### Formation energy, effective hole mass and minimum direct gap in a set of crystals that contain hafnium

For 8 crystals that contain hafnium, the table gives the formation energy, effective hole mass and minimum direct gap. These values come from calculations with PBEsol, carried out in GPAW. The mean atomic mass in the table is taken from the formula rather than from the calculations.

```
crystal             formation energy (eV/atom)  mean atomic mass (u)  hole mass (mₑ)  minimum direct gap (eV)
Li2HfPbSe4 (Pmm2)                        -1.03                    89            0.46                      0.6
ZrHf3Se8 (I-42m)                         -1.06                   105            0.27                      0.7
Hf5GeN8 (Pm)                             -1.27                    77            1.63                      1.4
HfSi2PbO8 (Imm2)                         -2.29                    47            1.70                      1.5
BaSrHfPbO6 (F-43m)                       -2.56                    71            1.20                      2.6
HfTi2SiO8 (Immm)                         -3.03                    36            1.77                      1.9
Hf2NbAlO8 (Cmm2)                         -3.15                    50            1.95                      2.5
HfTi3O8 (P2)                             -3.19                    38            1.94                      2.8
```

There is an inverse tendency here: a higher formation energy usually comes with a smaller minimum direct gap. One exception is BaSrHfPbO6 compared with HfTi2SiO8. Although the formation energy of BaSrHfPbO6 is higher, at -2.56 eV/atom against -3.03 eV/atom, its minimum direct gap of 2.6 eV is larger than the 1.9 eV of HfTi2SiO8.